The following table gives linear thermal expansion coefficient at 300 K, entropy at 298 K, longitudinal speed of sound and elastic constant C13 for each of 9 crystals that contain mercury, as calculated at the PBEsol level in VASP 6.6.1.

| crystal | structure | linear thermal expansion at 300 K (×10⁻⁶/K) | entropy at 298 K (J/(K·mol of atoms)) | longitudinal speed of sound (km/s) | C13 (GPa) |
|---|---|---|---|---|---|
| Hg2TeSe | R3m | 4.97 | 51.58 | 2.843 | 31.99 |
| HgCdTe2 | P-4m2 | 5.42 | 50.30 | 2.949 | 36.14 |
| KHgAs | P6_3/mmc | 25.06 | 47.91 | 2.965 | 9.09 |
| HgCdTe2 | R3m | 6.00 | 50.01 | 2.973 | 28.21 |
| HgZnTe2 | P3m1 | 5.92 | 47.62 | 3.119 | 28.37 |
| ZnHgSe2 | R3m | 5.27 | 43.17 | 3.450 | 39.79 |
| ZnHgSe2 | P-4m2 | 5.79 | 42.99 | 3.480 | 50.25 |
| ZnHgTeS | R3m | 7.57 | 41.55 | 3.513 | 35.50 |
| CdHgS2 | R3m | 3.71 | 39.62 | 3.649 | 43.93 |

At the upper end of the longitudinal speed of sound column stands CdHgS2 with 3.649 km/s. At the lower end stands Hg2TeSe with 2.843 km/s. When the crystals are compared pairwise, the one with the higher entropy at 298 K mostly has the lower longitudinal speed of sound. Not every pair follows the rule. For HgCdTe2 (R3m) the entropy at 298 K is 50.01 J/(K·mol of atoms) and for KHgAs it is 47.91 J/(K·mol of atoms), yet the longitudinal speed of sound of HgCdTe2 (R3m) (2.973 km/s) is higher than that of KHgAs (2.965 km/s).